### Crystals of two elements: calculated density and volume per atom

We computed the density and volume per atom of 10 crystals of two elements with r2SCAN in VASP 6.6.1. The values are listed below. The mean atomic mass in the table is not a result of the calculations. It follows directly from the chemical formula.

```
crystal   structure  density (g/cm³)  mean atomic mass (u)  volume per atom (Å³)
LiPt7         Fm-3m           19.212                171.56                14.829
Zn3Au    Cu3Au type           10.986                 98.28                14.855
CuAg         P4/mmm            9.854                 85.71                14.443
NiCu3    Cu3Au type            9.274                 62.33                11.160
PtSe2          Pnnm            9.301                117.67                21.009
Au2O          Pn-3m           12.846                136.65                17.664
InPd3        I4/mmm           11.223                108.52                16.056
MgTi           R-3m            3.148                 36.09                19.033
NbGa2        P6/mmm            8.079                 77.45                15.918
AlAg      NiAs type            6.803                 67.43                16.458
```

In most cases, a higher density goes together with a higher mean atomic mass. The trend does not hold for Zn3Au and PtSe2. Although Zn3Au has the higher density of the two (10.986 g/cm³ against 9.301 g/cm³), its mean atomic mass is lower than that of PtSe2 (98.28 u against 117.67 u). The lower density of PtSe2 comes from the room its atoms take up: the volume per atom is 21.009 Å³, while that of Zn3Au is 14.855 Å³. As density is mean atomic mass over volume per atom, this outweighs the heavier atoms of PtSe2. The highest density in the table belongs to LiPt7, with 19.212 g/cm³, and the lowest density to MgTi, with 3.148 g/cm³. The density hardly distinguishes NiCu3 (9.274 g/cm³) from PtSe2 (9.301 g/cm³), but the mean atomic mass does: 62.33 u against 117.67 u.